12 gold-doped crystals are listed below with their maximum gap near the Fermi level and change in volume per atom. All values were calculated with r2SCAN in VASP 6.6.1.

| crystal | crystal structure | defect | max. gap near the Fermi level (eV) | change in volume (%) |
|---|---|---|---|---|
| CaMg3H8 | Immm | Au-doped, cell of 24 atoms | 0.75 | 2.2 |
| MgSiO3 | C2/c | Au-doped, cell of 40 atoms | 2.44 | 4.4 |
| SrZn2P2 | P-3m1 | Au-doped, cell of 30 atoms | 0.88 | 0.6 |
| Cs2PtC2 | P-3m1 | Au-doped, cell of 30 atoms | 1.15 | 1.0 |
| Cu2HgGeS4 | I-42m | Au-doped, cell of 32 atoms | 0.36 | -0.9 |
| WO3 | P4/nmm | Au-doped, cell of 32 atoms | 0.41 | -0.7 |
| GaN | zinc blende | Au-doped, cell of 32 atoms | 0.90 | 2.0 |
| Pb2TeSe | Pm | Au-doped, cell of 24 atoms | 0.51 | -2.0 |
| Sn2Pb4Te5Se | P3m1 | Au-doped, cell of 36 atoms | 0.59 | -1.0 |
| SiC | wurtzite | Au-doped, cell of 72 atoms | 1.17 | 1.3 |
| MnGeO3 | R-3 | Au-doped, cell of 40 atoms | 1.64 | 1.2 |
| Al2O3 | R-3c | Au-doped, cell of 40 atoms | 3.29 | 3.4 |

Au-doped Cu2HgGeS4 sits at the bottom in maximum gap near the Fermi level with 0.36 eV. Au-doped Al2O3 sits at the top with 3.29 eV. In most cases, the maximum gap near the Fermi level is larger where the change in volume per atom is larger. One case against the trend: for Au-doped CaMg3H8 the change in volume per atom is 2.2 % and the maximum gap near the Fermi level is 0.75 eV, for Au-doped Cs2PtC2 the change in volume per atom is 1.0 % and the maximum gap near the Fermi level is 1.15 eV. The larger change in volume per atom here comes with the smaller maximum gap near the Fermi level.